Table of maximum atomic spin moment and distance to the site's neighbours for germanium-doped crystals

Listed below are the maximum atomic spin moment and distance to the site's neighbours of 12 germanium-doped crystals. All values were calculated with PBEsol using GPAW.

| crystal | crystal structure | defect | max. spin moment of an atom (μB) | mean distance to neighbours (Å) |
|---|---|---|---|---|
| AlF3 | Cmcm | Ge-doped, cell of 24 atoms | 0.33 | 1.97 |
| TaMnSi | P-62m | Ge-doped, cell of 27 atoms | 0.71 | 2.48 |
| Na3P | P6_3/mmc | Ge-doped, cell of 24 atoms | 0.12 | 3.12 |
| VZn2BAs4 | I-4 | Ge-doped, cell of 32 atoms | 0.29 | 2.44 |
| MgSiAs2 | I-42d | Ge-doped, cell of 32 atoms | 0.13 | 2.53 |
| Ga2CdSe4 | I-4 | Ge-doped, cell of 35 atoms | 0.12 | 2.54 |
| Na3Bi | Fm-3m | Ge-doped, cell of 32 atoms | 0.12 | 3.18 |
| CaMgAsI | Pmm2 | Ge-doped, cell of 32 atoms | 0.14 | 2.71 |
| P | – | Ge-doped, sheet, cell of 32 atoms | 0.13 | 2.33 |
| MnGa4 | Im-3m | Ge-doped, cell of 30 atoms | 1.18 | 2.36 |
| AsI3 | – | Ge-doped, sheet, cell of 32 atoms | 0.13 | 2.85 |
| BN | – | Ge-doped, sheet, cell of 32 atoms | 0.19 | 2.00 |

Where the maximum atomic spin moment is larger, the distance to the site's neighbours is usually smaller. An exception is Ge-doped TaMnSi: its maximum atomic spin moment is larger than that of Ge-doped P (0.71 μB against 0.13 μB), yet its distance to the site's neighbours is larger (2.48 Å against 2.33 Å).